# Single layers: calculated work function and density of states near the Fermi level

Here are the work function and density of states near the Fermi level I got for 11 single layers. All values were calculated in GPAW with MS2. The crystal structures had been relaxed with PBE before these calculations.

| crystal | work function (eV) | DOS within 0.2 eV of the Fermi level (states/eV per atom) |
|---|---|---|
| ZrHfBi2Br2 | 4.3 | 0.5 |
| ReWSe4 | 4.4 | 0.4 |
| ReWS4 | 4.4 | 0.5 |
| ReMoSe2S2 | 4.4 | 0.5 |
| ReMoSe4 | 4.5 | 0.5 |
| ZrTe2 | 5.0 | 0.3 |
| TaMoTe4 | 5.1 | 0.7 |
| HfSnTe4 | 5.4 | 0.3 |
| TaMoSe4 | 5.6 | 0.6 |
| GePbSe2S2 | 6.0 | 0.2 |
| ZrWS4 | 6.2 | 0.6 |

Across these crystals, knowing the work function told little about the density of states near the Fermi level. The smallest work function belonged to ZrHfBi2Br2 (4.3 eV) and the largest work function to ZrWS4 (6.2 eV).